Computed values for point defects in crystals that contain sulfur: density of states near the Fermi level, distance to the site's neighbours and change in volume per atom

Calculations with PBE+D3(BJ), performed in the unnamed code, provide the density of states near the Fermi level, distance to the site's neighbours and change in volume per atom of 6 point defects in crystals that contain sulfur, which are shown in the table.

| crystal | crystal structure | defect | DOS within 0.4 eV of the Fermi level (states/eV per atom) | mean distance to neighbours (Å) | change in volume (%) |
|---|---|---|---|---|---|
| NbWS4 | P-6m2 | 25% Cl, +3% biaxial strain in the (0001) plane | 0.73 | 2.5743 | −0.012 |
| TaNb3Se4S4 | P3m1 | 25% N | 0.56 | 2.0844 | −4.132 |
| NbMoS4 | P-6m2 | W-doped, +3% biaxial strain in the (0001) plane, cell of 24 atoms | 0.30 | 2.4310 | −0.221 |
| HfNbSnS6 | P3m1 | P-doped, cell of 36 atoms | 0.23 | 2.4832 | −0.328 |
| Pt3SnSe6S2 | P3m1 | P-doped, cell of 48 atoms | 0.21 | 2.4089 | −0.618 |
| TaS3 | P2_1/m | P-doped, cell of 48 atoms | 0.12 | 2.4763 | −0.739 |

The values of distance to the site's neighbours span the interval between TaNb3Se4S4 with 25% N, at 2.0844 Å, and NbWS4 with 25% Cl, at 2.5743 Å. A larger distance to the site's neighbours usually goes together with a larger change in volume per atom in this table. A case that does not fit is that of P-doped HfNbSnS6 and W-doped NbMoS4. The distance to the site's neighbours is 2.4832 Å for P-doped HfNbSnS6 and 2.4310 Å for W-doped NbMoS4, and the change in volume per atom is −0.328 % and −0.221 %, so the crystal with the larger distance to the site's neighbours here has the smaller change in volume per atom.